Calculations with PBE in GPAW 26.7.0 were carried out for 7 crystals of space group I-42m. The table gives the resulting volume per atom, density and net spin moment per atom. The column for mean atomic mass requires no calculation of the kind described above. It is determined by the formula.

| crystal | volume per atom (Å³) | density (g/cm³) | net moment per atom (μB) | mean atomic mass (u) |
|---|---|---|---|---|
| FeCu2SnSe4 | 23.645 | 5.421 | 0.473 | 77.2 |
| SrCaRu2O6 | 12.037 | 5.875 | 0.382 | 42.6 |
| Ga2NiSe4 | 24.365 | 5.005 | 0.274 | 73.4 |
| CrCu2SnS4 | 20.738 | 4.264 | 0.259 | 53.3 |
| MnAu4O4 | 16.353 | 10.231 | 0.079 | 100.8 |
| Mn2InCuTe4 | 30.665 | 5.406 | 0.000 | 99.8 |
| Mn2InAgTe4 | 32.437 | 5.394 | 0.000 | 105.4 |

On the whole, the mean atomic mass is lower where the net spin moment per atom is larger, though the tendency is not strict. FeCu2SnSe4 and CrCu2SnS4 run against this tendency. FeCu2SnSe4 has the larger net spin moment per atom of the two (0.473 μB against 0.259 μB), yet its mean atomic mass is higher (77.2 u against 53.3 u). The 3 crystals that contain manganese have a mean net spin moment per atom of 0.026 μB, the remaining ones a mean of 0.347 μB.